## A table of density and band gap for crystals of space group I4/mmm that contain oxygen

The table below collects the density and band gap for 9 crystals of space group I4/mmm that contain oxygen, computed with HSE06 in the unnamed plane-wave code. Unlike the other columns, the mean atomic mass follows from the formula alone.

| crystal | density (g/cm³) | band gap (eV) | mean atomic mass (u) |
|---|---|---|---|
| Ba2IrO4 | 8.314 | 0.00 | 75.8 |
| La2PO2 | 5.435 | 0.00 | 68.2 |
| Ba2ZrO4 | 6.068 | 4.62 | 61.4 |
| Ba2GeO4 | 6.609 | 4.21 | 58.8 |
| Y2SeO2 | 5.462 | 2.96 | 57.8 |
| BaO2 | 5.664 | 3.72 | 56.4 |
| Sr2TiO4 | 5.044 | 3.57 | 41.0 |
| Sr3Al2O6 | 4.851 | 3.68 | 37.5 |
| Ti2N2O | 3.333 | 1.74 | 27.9 |

Sorting these crystals by band gap tells us nothing clear about their density.